Given below are formation energy, volume per atom and density of 9 crystals of space group R32, as calculated with PBEsol using Quantum ESPRESSO.

```
crystal        formation energy (eV/atom)  volume per atom (Å³)  density (g/cm³)
Sc2ZrPbO6                          -2.904                  12.6            6.374
LaScAl2O6                          -3.297                  10.2            5.422
Ru5Mo3                              0.134                  14.4           11.470
Mg5Pb                              -0.034                  23.3            3.905
BaZr3O6                            -2.992                  13.5            6.223
Ta2WN3                             -1.022                  10.4           15.605
CsBe2BO3F2                         -2.882                  13.5            3.374
Na2NbNO6                           -1.415                  14.5            2.858
NaSr6LiIr2O12                      -2.204                  13.6            6.299
```

Mg5Pb has the largest volume per atom in the table, at 23.3 Å³. LaScAl2O6 has the smallest, at 10.2 Å³. A tendency is seen: as the formation energy rises, the volume per atom mostly rises with it. The trend is not followed by Ta2WN3 and BaZr3O6. The formation energy of Ta2WN3 is higher (-1.022 eV/atom, against -2.992 eV/atom for BaZr3O6), while the volume per atom of Ta2WN3, at 10.4 Å³, is smaller than the 13.5 Å³ of BaZr3O6.